Using VASP 6.6.1 and HSE06, the density, band gap and volume per atom were calculated for 9 crystals that contain sulfur. The results are tabulated below. The mean atomic mass given in the table is derived from the composition alone.

```
crystal     structure  density (g/cm³)  mean atomic mass (u)  band gap (eV)  volume per atom (Å³)
BiS              R-3m            7.827                 120.5            0.0                 25.57
MgS       zinc blende            2.063                  28.2            4.5                 22.69
K2S      antifluorite            1.797                  36.8            3.3                 33.96
CdHgS2          P-4m2            6.088                  94.3            1.2                 25.71
SnS2              R3m            4.500                  60.9            1.5                 22.49
BaS           WC type            4.284                  84.7            2.9                 32.83
PbS           WC type            7.388                 119.6            0.5                 26.89
PbS       zinc blende            5.523                 119.6            1.3                 35.97
WS2          P6_3/mmc            7.572                  82.7            1.7                 18.12
```

The band gap is largest for MgS and smallest for BiS, with values of 4.5 eV and 0.0 eV respectively. A larger band gap usually goes with a lower mean atomic mass in this table. The trend does not hold for BaS and SnS2. Although the band gap of BaS is larger (2.9 eV compared with 1.5 eV), its mean atomic mass of 84.7 u is higher than the 60.9 u of SnS2.